With PBEsol in Quantum ESPRESSO 7.5, the band gaps were calculated for 11 crystals of space group Amm2 that contain oxygen, and the table collects the results. The geometries come from an earlier relaxation with PBE. Unlike the other columns, the mean atomic mass is fixed by the formula alone.

```
crystal,mean atomic mass (u),band gap (eV)
Ba2NbFeO6,52,0.0
Be3CuO4,19,0.0
Sr2HfPbO6,66,0.6
WMoO6,47,1.4
Be3CdO4,25,2.2
NaLiTa2O6,49,2.5
LaNbPb2O6,74,2.6
RbLaZr2O6,50,3.1
CaBe3O4,16,3.7
NaLaHf2O6,61,3.7
ZrHf3O8,63,4.4
```

In this table, the mean atomic mass and the band gap show no clear connection.

Calculations of this kind do not show whether all of these crystals can be made, and some exist only on paper.